### Films that contain aluminium: calculated density of states near the Fermi level, mean nearest-neighbour distance and work function

The table below summarises the density of states near the Fermi level, mean nearest-neighbour distance and work function of 8 films that contain aluminium. All values were obtained from PBEsol calculations performed in GPAW 26.7.0.

\begin{tabular}{lrrrrr}
\hline
crystal & crystal structure & film & DOS within 0.2 eV of the Fermi level (states/eV per atom) & mean nearest-neighbour distance (Å) & work function (eV) \\
\hline
AlCoPtIr(110) & – & 8 Å, Pt at the surface & 1.215 & 2.495 & 5.59 \\
Al4Co3Ru(110) & P4/mmm & 10.1 Å & 0.745 & 2.441 & 4.93 \\
AlGaIrRu(110) & P4mm & 4.2 Å & 1.098 & 2.543 & 4.80 \\
Al3CoCu(11-20) & P3m1 & 8.1 Å & 0.476 & 2.401 & 4.67 \\
Al4CuRh(100) & I422 & 6.0 Å & 0.634 & 2.463 & 4.35 \\
TiAl2(010) & Cmmm & 18.1 Å & 0.459 & 2.712 & 4.33 \\
ZnAl2(10-10) & CdI2 type & 12.1 Å & 0.348 & 2.703 & 4.29 \\
Al2Cd(100) & – & 7 Å, Cd at the surface & 0.410 & 2.770 & 4.06 \\
\hline
\end{tabular}

On the whole, the data show a positive tendency, with a higher density of states near the Fermi level mostly found alongside a larger work function. One exception is Al4Co3Ru(110) relative to AlGaIrRu(110). The work function is 4.93 eV for Al4Co3Ru(110) and 4.80 eV for AlGaIrRu(110), but the density of states near the Fermi level of Al4Co3Ru(110), 0.745 states/eV per atom, is lower than the 1.098 states/eV per atom of AlGaIrRu(110). Of the crystals considered, AlCoPtIr(110) has the highest density of states near the Fermi level, at 1.215 states/eV per atom, whereas ZnAl2(10-10) has the lowest, at 0.348 states/eV per atom.